The volume per atom and Fermi velocity of crystals of space group P4/mmm

The table below collects the volume per atom and Fermi velocity of 6 crystals of space group P4/mmm, all of them calculated with rev-vdW-DF2 in CP2K 2026.2.

\begin{tabular}{lrr}
\hline
crystal & volume per atom (Å³) & mean Fermi velocity (×10⁵ m/s) \\
\hline
HfTaC2 & 11.57 & 8.19 \\
SiH2Se & 13.81 & 6.78 \\
AlCoAg2 & 14.88 & 3.09 \\
PtWMo2 & 15.56 & 5.96 \\
HfTaSi2 & 17.91 & 5.09 \\
HfTaGe2 & 19.04 & 5.05 \\
\hline
\end{tabular}

Of the crystals listed, HfTaC2 has the highest Fermi velocity, 8.19 ×10⁵ m/s, and AlCoAg2 the lowest, at 3.09 ×10⁵ m/s. Comparing the Fermi velocity with the volume per atom, one finds that a higher Fermi velocity goes with a smaller volume per atom in most of the table. A departure from this tendency is seen for HfTaSi2 and AlCoAg2. Of the two, HfTaSi2 has the higher Fermi velocity, 5.09 ×10⁵ m/s compared with 3.09 ×10⁵ m/s, whereas its volume per atom, 17.91 Å³, is larger than the 14.88 Å³ of AlCoAg2. The series HfTaC2 8.19 ×10⁵ m/s, HfTaSi2 5.09 ×10⁵ m/s, HfTaGe2 5.05 ×10⁵ m/s differs only in one element, taken from successively lower rows of the same group, and the Fermi velocity drops at every step.